# Point defects in crystals that contain phosphorus compared by defect formation energy, outward shift of the neighbours, density of states near the Fermi level and maximum shift of a host atom

For 15 point defects in crystals that contain phosphorus we give the defect formation energy, outward shift of the neighbours, density of states near the Fermi level and maximum shift of a host atom. All values were computed with PBEsol using the unnamed code.

```
crystal      crystal structure                                                      defect  defect formation energy (eV)  mean outward shift of neighbours (Å)  DOS within 0.4 eV of the Fermi level (states/eV per atom)  max. shift of a host atom (Å)
Ga5PN4                     R3m                  Ga vacancy (site 2 of 5), cell of 29 atoms                         5.792                                   0.3                                                        0.3                           0.28
In4As2PN                   R3m                  In vacancy (next to 1 N), cell of 31 atoms                         3.981                                   0.2                                                        0.3                           0.32
Co3Ni3As4P2                 Cm           Ni-on-As antisite (site 3 of 4), cell of 24 atoms                         1.671                                   0.2                                                        0.6                           0.68
GaAlP2                  P4/mmm  Al-on-P antisite (next to 4 Al and 2 Ga), cell of 32 atoms                         1.318                                   0.2                                                        0.4                           0.19
Ni2AsP                    C2/m                          As-on-P antisite, cell of 32 atoms                         0.430                                   0.1                                                        0.5                           0.19
Nb2AsP                    Imm2  As-on-Nb antisite (next to 2 As and 4 P), cell of 36 atoms                         3.791                                   0.0                                                        0.4                           0.11
TaNbAsP                   Imm2                          As-on-P antisite, cell of 36 atoms                         0.787                                   0.0                                                        0.2                           0.05
Hf2AsP                P6_3/mmc                                As vacancy, cell of 31 atoms                         3.883                                   0.0                                                        0.3                           0.05
Fe3P                       I-4  P-on-Fe antisite (next to 12 Fe and 2 P), cell of 32 atoms                         1.836                                   0.0                                                        1.0                           0.18
FeNiP                    P-62m                         Fe-on-Ni antisite, cell of 27 atoms                        -0.008                                   0.0                                                        0.7                           0.04
In6PN5                    P3m1                   N vacancy (site 4 of 5), cell of 35 atoms                         1.606                                  -0.1                                                        0.1                           0.11
Ta2WMoP4                  Amm2                  Ta vacancy (site 2 of 2), cell of 23 atoms                         3.514                                  -0.1                                                        0.4                           0.11
Nb3P2C                     R32                           C-on-P antisite, cell of 24 atoms                         2.030                                  -0.1                                                        0.6                           0.21
InBP2                     P3m1             B-on-P antisite (3-fold site), cell of 36 atoms                         1.457                                  -0.2                                                        0.1                           0.36
WP2                     Cmc2_1                   P vacancy (4-fold site), cell of 35 atoms                         2.739                                  -0.3                                                        0.3                           0.29
```

No consistent trend connects the maximum shift of a host atom with the defect formation energy in the table. At 5.792 eV, the defect formation energy of the Ga vacancy in Ga5PN4 is the highest in the table. That of the Fe-on-Ni antisite in FeNiP, -0.008 eV, is the lowest.

The defects are neutral, and their energies are for atoms exchanged with the pure elements.